### Young's modulus and transverse speed of sound for a set of crystals of space group Amm2 that contain platinum

Table entries give the Young's modulus and transverse speed of sound for 9 crystals of space group Amm2 that contain platinum. These values come from PET-OMat-S calculations carried out in UPET.

| crystal | Young's modulus (GPa) | transverse speed of sound (km/s) |
|---|---|---|
| MnFeNi9Pt | 227 | 2.948 |
| TiAl2CoPt2 | 210 | 2.745 |
| Co2Ni2Pd3Pt | 206 | 2.613 |
| Al3NiPtMo | 192 | 2.935 |
| Co5PtSi3 | 181 | 2.770 |
| FeNiCu5Pt | 150 | 2.296 |
| Fe2NiCu4Pt | 147 | 2.296 |
| Al3NiCuPt | 136 | 2.477 |
| Zr2NiPt | 117 | 2.072 |

The table shows a tendency for the transverse speed of sound to grow as the Young's modulus grows. TiAl2CoPt2 and Al3NiPtMo run against this tendency. TiAl2CoPt2 has the higher Young's modulus (210 GPa against 192 GPa), yet its transverse speed of sound is lower (2.745 km/s against 2.935 km/s). Among the 3 entries that contain copper, the mean transverse speed of sound is 2.356 km/s. Among the other entries, it is 2.680 km/s.